Crystals of space group Pm-3m: mean nearest-neighbour distance and density

I calculated the mean nearest-neighbour distance and density of 17 crystals of space group Pm-3m with vdW-DF-cx, using SIESTA, and the table lists the results. Mean atomic masses are taken from the formula of each crystal. They are not calculated results.

```
crystal,mean nearest-neighbour distance (Å),density (g/cm³),mean atomic mass (u)
Ba3PbO,2.95,6.6,127
Na4Br3F,2.90,3.0,44
Ba3AsN,2.90,5.4,100
Ba3PN,2.88,5.0,91
Ca3TlN,2.64,4.8,68
Y3TlC,2.64,6.9,97
Ca3BiN,2.63,5.0,69
Na4BrF3,2.61,2.7,29
S,2.57,3.1,32
Si,2.54,2.8,28
MgSc3C,2.48,3.0,34
Sc3CdC,2.45,4.7,52
Ni3PtSi8,2.38,5.8,50
Na3LiH4,2.36,1.3,10
Ca3CdF8,2.35,4.0,32
NaLi3H4,2.16,1.0,6
MgZn3O4,2.14,6.0,36
```

I find the largest mean nearest-neighbour distance for Ba3PbO and the smallest for MgZn3O4, at 2.95 Å and 2.14 Å respectively. Where one crystal has a higher mean atomic mass than another, its mean nearest-neighbour distance is usually larger too. The tendency does not hold for Ni3PtSi8 and Na4BrF3: with 50 u the mean atomic mass of Ni3PtSi8 is higher than the 29 u of Na4BrF3, while the mean nearest-neighbour distance of Ni3PtSi8, 2.38 Å, is smaller than that of Na4BrF3, 2.61 Å. I also find the tendency broken by MgZn3O4 and Si. The mean atomic mass of MgZn3O4 is higher, 36 u compared with 28 u for Si, but its mean nearest-neighbour distance is smaller, at 2.14 Å against 2.54 Å.